### The gap between filled and empty levels and maximum atomic spin moment of point defects in crystals that contain aluminium

The table below lists the gap between filled and empty levels and maximum atomic spin moment of 20 point defects in crystals that contain aluminium, as calculated with HSE06 in VASP 6.6.1. The calculations use structures that had previously been relaxed with PBE.

```
crystal      crystal structure                                         defect  gap between filled and empty levels (eV)  max. spin moment of an atom (μB)
YAl2N3                   P-3m1                    Y vacancy, cell of 23 atoms                                      0.00                             0.290
AlP                zinc blende                     Zn-doped, cell of 54 atoms                                      0.00                             0.059
Mg3Al2N4                  C2/c                                       8.33% Na                                      0.00                             0.100
Al5Sb2As2P                  Cm                      S-doped, cell of 30 atoms                                      0.00                             0.039
Al6C3N2                   R-3m      C vacancy (4-fold site), cell of 32 atoms                                      0.04                             0.065
VAlO4                   P6_3mc                     Zn-doped, cell of 36 atoms                                      0.07                             0.105
AlCuSiSe4                  I-4                   Al vacancy, cell of 34 atoms                                      0.13                             0.138
AlIn3P4                   Pmm2     P vacancy (next to 4 In), cell of 31 atoms                                      0.18                             0.067
Zn2Al3GaO8                R-3m                   Zn vacancy, cell of 27 atoms                                      0.34                             0.493
AlInSbAs                  Pmm2                   Sb vacancy, cell of 31 atoms                                      0.41                             0.046
Al3GaIn2N6                P3m1     In vacancy (site 2 of 2), cell of 35 atoms                                      0.54                             0.536
Al3As2P                     Cm               P interstitial, cell of 37 atoms                                      0.57                             0.154
AlGaSbAs                  Pmm2  25% Ti, −3% biaxial strain in the (001) plane                                      0.67                             0.903
YAl2InN4                 P-42m                    Y vacancy, cell of 31 atoms                                      0.71                             0.493
Ca4Al6SO12               I-43m                   Al vacancy, cell of 45 atoms                                      0.90                             0.576
Sc3Al2InN6                P3m1                     Pb-doped, cell of 36 atoms                                      0.92                             0.221
RbKAl2Ge2O8                 P3                                        12.5% H                                      1.30                             0.305
Al2AsP                   P-4m2                     Ti-doped, cell of 32 atoms                                      1.62                             0.851
CsAlBr4                   Pnma     Br vacancy (site 2 of 3), cell of 23 atoms                                      2.06                             0.225
Al3InO6                     R3                                        16.7% N                                      2.18                             0.562
```

As a rule, though not always, the crystals whose gap between filled and empty levels is larger are also those whose maximum atomic spin moment is larger. Compare the Sb vacancy in AlInSbAs with the Y vacancy in YAl2N3. The gap between filled and empty levels of the Sb vacancy in AlInSbAs is 0.41 eV, that of the Y vacancy in YAl2N3 0.00 eV, and yet the maximum atomic spin moment of the Sb vacancy in AlInSbAs (0.046 μB) is smaller than that of the Y vacancy in YAl2N3 (0.290 μB). The 3 crystals that contain gallium have a mean maximum atomic spin moment of 0.644 μB, the others one of 0.253 μB.